**Data brief: defect formation energy and maximum shift of a host atom of aluminium vacancies**

This brief records the defect formation energy and maximum shift of a host atom calculated for 11 aluminium vacancies. All values came from PBEsol calculations run in VASP.

```
crystal      crystal structure                                                            defect  defect formation energy (eV)  max. shift of a host atom (Å)
Al3CuAg                   P3m1                       Al vacancy (12-fold site), cell of 29 atoms                           0.2                          0.129
Ti4Nb3Al9               P4/mmm              Al vacancy (next to 8 Al and 4 Ti), cell of 31 atoms                           1.4                          0.060
TaNb2Al12Mo               Pmmm                        Al vacancy (site 3 of 6), cell of 31 atoms                           1.9                          0.161
TiTa2NbAl12               Pmmm                        Al vacancy (site 5 of 6), cell of 31 atoms                           2.4                          0.069
AlMo3                    Pm-3n                                      Al vacancy, cell of 31 atoms                           2.9                          0.048
TiAl2CoNi2                Amm2  Al vacancy (next to 4 Al, 4 Co, 4 Ni and 2 Ti), cell of 23 atoms                           3.1                          0.100
AlAuO2                    R-3m                                      Al vacancy, cell of 27 atoms                           7.7                          0.214
Sc5Al3N8                  Cmm2                        Al vacancy (site 1 of 2), cell of 31 atoms                           8.0                          0.178
Al4Ga3InN8                  Pm                        Al vacancy (site 1 of 4), cell of 31 atoms                           9.0                          0.310
AlInO3                P6_3/mmc                                      Al vacancy, cell of 29 atoms                          12.0                          0.248
Al2SiO5                   Pnma                        Al vacancy (4-fold site), cell of 31 atoms                          13.0                          0.286
```

A larger maximum shift of a host atom tended to go with a higher defect formation energy. The Al vacancy in Al3CuAg and the Al vacancy in AlMo3 went against this tendency. The Al vacancy in Al3CuAg had the larger maximum shift of a host atom (0.129 Å against 0.048 Å), yet its defect formation energy (0.2 eV) was lower than that of the Al vacancy in AlMo3 (2.9 eV). The 3 crystals that contain titanium had a mean maximum shift of a host atom of 0.076 Å. The others had a mean of 0.197 Å. Each defect was neutral. Its energy was referenced to the pure elements, with which atoms were exchanged.